What follows is a table of minimum direct gap, mean nearest-neighbour distance and density for 9 crystals that contain yttrium, all of it calculated with revTPSS in VASP 6.6.1.

\begin{tabular}{lrrr}
\hline
crystal & minimum direct gap (eV) & mean nearest-neighbour distance (Å) & density (g/cm³) \\
\hline
YNiSb (half-Heusler) & 1.24 & 2.7210 & 7.21 \\
Y2CdS4 (spinel) & 1.23 & 2.6221 & 3.89 \\
Y3AlInN5 (R3m) & 1.44 & 2.3322 & 6.11 \\
LuYO3 (P3m1) & 4.32 & 2.2376 & 7.97 \\
YTaO4 (P-4m2) & 2.82 & 2.1086 & 8.05 \\
YGaIn2O6 (R3) & 2.30 & 2.0676 & 6.46 \\
LuYAl2O6 (Fm-3m) & 2.99 & 1.9888 & 6.93 \\
LaYAl2O6 (Imm2) & 4.10 & 1.9875 & 5.92 \\
LaYAl2O6 (P-3m1) & 3.69 & 1.9509 & 4.93 \\
\hline
\end{tabular}

There is no obvious pattern connecting the minimum direct gap with the density in this set. YTaO4 has the highest density here (8.05 g/cm³), while Y2CdS4 sits at the other end with 3.89 g/cm³. YNiSb and Y2CdS4 have almost the same minimum direct gap, 1.24 eV and 1.23 eV, but clearly different densities: 7.21 g/cm³ and 3.89 g/cm³.